Calculated estimated Vickers hardness, transverse speed of sound and volume per atom for crystals of space group Cm

Calculated estimated Vickers hardness, transverse speed of sound and volume per atom of 16 crystals of space group Cm. Method GFN1-xTB, program tblite.

| crystal | estimated Vickers hardness (GPa) | transverse speed of sound (km/s) | volume per atom (Å³) |
|---|---|---|---|
| Si7Ge4Sn3 | 5 | 2.86 | 24.49 |
| Al4GaIn3As2P6 | 4 | 2.67 | 23.17 |
| Ga4InAs2P3 | 5 | 2.75 | 23.35 |
| Al3Ga3As5P | 5 | 2.67 | 22.57 |
| Al6SbAs4P | 4 | 2.68 | 22.07 |
| Al3As2P | 5 | 3.07 | 21.49 |
| Al5Ga3As4P4 | 4 | 2.62 | 23.45 |
| Si2Ge3Sn | 5 | 2.69 | 24.48 |
| Al2AsP | 5 | 3.27 | 21.46 |
| GaInP2 | 5 | 2.81 | 24.04 |
| Si6GeSn | 6 | 3.50 | 23.30 |
| AlInP2 | 5 | 2.92 | 23.74 |
| Al2GaAsP2 | 5 | 3.28 | 21.84 |
| Al3Ga3As2P4 | 5 | 3.13 | 22.12 |
| GaB3P2N2 | 12 | 4.63 | 10.72 |
| B4AsP3 | 20 | 6.15 | 12.26 |

B4AsP3 tops the table in transverse speed of sound with 6.15 km/s, and Al5Ga3As4P4 comes last with 2.62 km/s. Estimated Vickers hardness and transverse speed of sound tend to rise together in this table. Al3Ga3As5P and Al6SbAs4P go against this. Al3Ga3As5P has the higher estimated Vickers hardness (5 GPa against 4 GPa) but a lower transverse speed of sound (2.67 km/s against 2.68 km/s).